### Point defects in crystals that contain silicon: calculated change in volume per atom and maximum gap near the Fermi level

The table lists the change in volume per atom and maximum gap near the Fermi level of 6 point defects in crystals that contain silicon, calculated at the r2SCAN level with VASP.

```
crystal    crystal structure                                          defect  change in volume (%)  max. gap near the Fermi level (eV)
Mg2SiSnO6                 R3                      In-doped, cell of 40 atoms                 4.730                                 3.9
SiC                    I-4m2  25% B, +0.5% biaxial strain in the (001) plane                 4.519                                 1.2
Si5GeSn2               P-42m                      In-doped, cell of 32 atoms                 1.412                                 0.6
BeSiAs2                I-42d                      Se-doped, cell of 32 atoms                −0.011                                 1.1
Si7Ge                    R3m                       P-doped, cell of 32 atoms                −1.145                                 0.6
Si                  P6_3/mmc                       B-doped, cell of 36 atoms                −2.539                                 0.5
```

Among the crystals considered, In-doped Mg2SiSnO6 has the largest maximum gap near the Fermi level (3.9 eV), while B-doped Si has the smallest (0.5 eV). In general, the maximum gap near the Fermi level is larger where the change in volume per atom is larger, although the relation is not strict. A counterexample is given by In-doped Si5GeSn2 and Se-doped BeSiAs2. With a change in volume per atom of 1.412 %, In-doped Si5GeSn2 exceeds Se-doped BeSiAs2 (−0.011 %) in this respect, but its maximum gap near the Fermi level, 0.6 eV, is smaller than the 1.1 eV found for Se-doped BeSiAs2.